**Surface energy and mean nearest-neighbour distance for a set of films that contain hafnium**

Below are surface energy and mean nearest-neighbour distance for 8 films that contain hafnium. These are calculated values, obtained with PET-OMAD-S+D3(BJ) in UPET.

```
crystal         crystal structure    film  surface energy (J/m²)  mean nearest-neighbour distance (Å)
HfSiO4(010)                  Cmmm   9.7 Å                  1.958                               1.8450
HfTiO4(010)              P2_12_12   5.1 Å                  1.543                               1.8529
HfSiC2(11-20)                P3m1   5.0 Å                  2.212                               1.9353
HfSnO4(010)                P2_1/m   3.5 Å                  1.377                               1.9795
Sr2HfTiO6(100)               I4/m   5.6 Å                  1.479                               2.0038
HfO2(010)                  P2_1/c  10.3 Å                  3.214                               2.0152
HfC(110)              zinc blende   3.6 Å                  2.309                               2.0545
Cs2HfS3(010)               P2_1/m   7.7 Å                  0.445                               2.6746
```

No clear link between the mean nearest-neighbour distance and the surface energy is seen here. Cs2HfS3(010) and HfSiO4(010) mark the two ends of the mean nearest-neighbour distance range. The value is 2.6746 Å for Cs2HfS3(010) and 1.8450 Å for HfSiO4(010). With 2.0038 Å and 2.0152 Å, the mean nearest-neighbour distances of Sr2HfTiO6(100) and HfO2(010) nearly match. Their surface energies, 1.479 J/m² and 3.214 J/m², do not.